Table of density of states near the Fermi level and Fermi velocity for crystals that contain nitrogen

Using GPAW 26.7.0 with LDA, we calculated the density of states near the Fermi level and Fermi velocity for 13 crystals that contain nitrogen. The table shows what came out. The crystal structures had been relaxed with r2SCAN before these calculations. The column with the mean atomic mass needs no calculation, since the formula fixes it.

| crystal | DOS within 0.2 eV of the Fermi level (states/eV per atom) | mean atomic mass (u) | mean Fermi velocity (×10⁵ m/s) |
|---|---|---|---|
| B2PN (P-3m1) | 0.3 | 16.65 | 9.7 |
| Ga2PN (P-3m1) | 0.3 | 46.11 | 8.9 |
| ZrTiCN (R3m) | 0.3 | 41.28 | 6.4 |
| NbMoN2 (P-3m1) | 0.4 | 54.22 | 6.0 |
| ZrMoN2 (P4/mmm) | 0.7 | 53.80 | 5.0 |
| In2SbN (R3m) | 0.3 | 91.35 | 4.7 |
| In2SbN (P-4m2) | 0.4 | 91.35 | 4.6 |
| Ti2SiN (R-3m) | 0.7 | 34.46 | 4.0 |
| ZrVCN (R3m) | 0.5 | 42.05 | 3.9 |
| HfVN2 (P-6m2) | 0.6 | 64.36 | 3.6 |
| ZnAgN (half-Heusler) | 0.2 | 62.42 | 3.1 |
| NbAlN2 (P3m1) | 0.4 | 36.98 | 3.0 |
| CdSiN2 (R-3m) | 0.2 | 42.13 | 2.4 |

Of the crystals in the table, B2PN has the highest Fermi velocity, at 9.7 ×10⁵ m/s, and CdSiN2 has the lowest Fermi velocity, at 2.4 ×10⁵ m/s. The Fermi velocity does not follow the mean atomic mass in any obvious direction for this set.